**Results for crystals that contain silicon: mean nearest-neighbour distance, density and minimum direct gap**

This table gives calculated values of the mean nearest-neighbour distance, density and minimum direct gap for 8 crystals that contain silicon. The calculations used LDA and were carried out in the unnamed code. Unlike the other quantities, the mean atomic mass is determined by the formula alone and was not calculated.

```json
[
  {"crystal": "TiSiO4 (P-6m2)", "mean nearest-neighbour distance (Å)": 1.652, "density (g/cm³)": 1.9, "minimum direct gap (eV)": 4.0, "mean atomic mass (u)": 23.32},
  {"crystal": "MgSiN2 (R3m)", "mean nearest-neighbour distance (Å)": 1.770, "density (g/cm³)": 3.2, "minimum direct gap (eV)": 1.8, "mean atomic mass (u)": 20.10},
  {"crystal": "SiC (P3m1)", "mean nearest-neighbour distance (Å)": 1.873, "density (g/cm³)": 3.3, "minimum direct gap (eV)": 3.1, "mean atomic mass (u)": 20.05},
  {"crystal": "ZnAl2SiO6 (I4/m)", "mean nearest-neighbour distance (Å)": 1.769, "density (g/cm³)": 4.2, "minimum direct gap (eV)": 2.0, "mean atomic mass (u)": 24.34},
  {"crystal": "ZnGa2SiO6 (I4/m)", "mean nearest-neighbour distance (Å)": 1.786, "density (g/cm³)": 5.5, "minimum direct gap (eV)": 1.1, "mean atomic mass (u)": 32.89},
  {"crystal": "RuSi (zinc blende)", "mean nearest-neighbour distance (Å)": 2.260, "density (g/cm³)": 6.0, "minimum direct gap (eV)": 0.5, "mean atomic mass (u)": 64.58},
  {"crystal": "ZnIn2SiO6 (I4/m)", "mean nearest-neighbour distance (Å)": 1.852, "density (g/cm³)": 7.0, "minimum direct gap (eV)": 1.1, "mean atomic mass (u)": 41.91},
  {"crystal": "In2CdSiO6 (I4/m)", "mean nearest-neighbour distance (Å)": 1.868, "density (g/cm³)": 7.0, "minimum direct gap (eV)": 0.8, "mean atomic mass (u)": 46.61}
]
```

- The values of the minimum direct gap span the interval between 0.5 eV, found for RuSi, and 4.0 eV, found for TiSiO4.
- In general, the mean atomic mass tends to be lower where the minimum direct gap is larger.
- One deviation concerns TiSiO4 and MgSiN2. The minimum direct gap is larger for TiSiO4, at 4.0 eV against 1.8 eV, but the mean atomic mass of TiSiO4, 23.32 u, is higher than that of MgSiN2, 20.10 u.